**Results for the formation energy and refractive index of crystals that contain sulfur**

For 9 crystals that contain sulfur, the formation energy and refractive index were computed at the PBEsol level with VASP. The values are given in the table.

| crystal | formation energy (eV/atom) | long-wavelength refractive index |
|---|---|---|
| LaSO (Cmce) | −2.73 | 2.5 |
| CdS2 (Pa-3) | −0.37 | 2.8 |
| Mg2ZnHgS4 (I-42m) | −0.95 | 2.4 |
| Ag3AsS3 (R3c) | −0.09 | 3.1 |
| BaTiSO2 (Pmm2) | −2.58 | 2.6 |
| ZnPbSeS (P3m1) | −0.46 | 2.9 |
| CdPbSeS (P3m1) | −0.42 | 2.7 |
| K4Li4Se3S (I4mm) | −1.23 | 2.0 |
| MgZn2SeS2 (I-4m2) | −0.95 | 2.4 |

Crystals with a higher refractive index mostly showed a higher formation energy as well. The comparison of BaTiSO2 with Mg2ZnHgS4 ran counter to this: a refractive index of 2.6 against 2.4 came with a formation energy of −2.58 eV/atom against −0.95 eV/atom, so the formation energy of BaTiSO2 was lower. The extremes of the formation energy were −0.09 eV/atom for Ag3AsS3 and −2.73 eV/atom for LaSO.

Whether every crystal considered here can be synthesised was not addressed by these calculations, and some of them are known only in theory.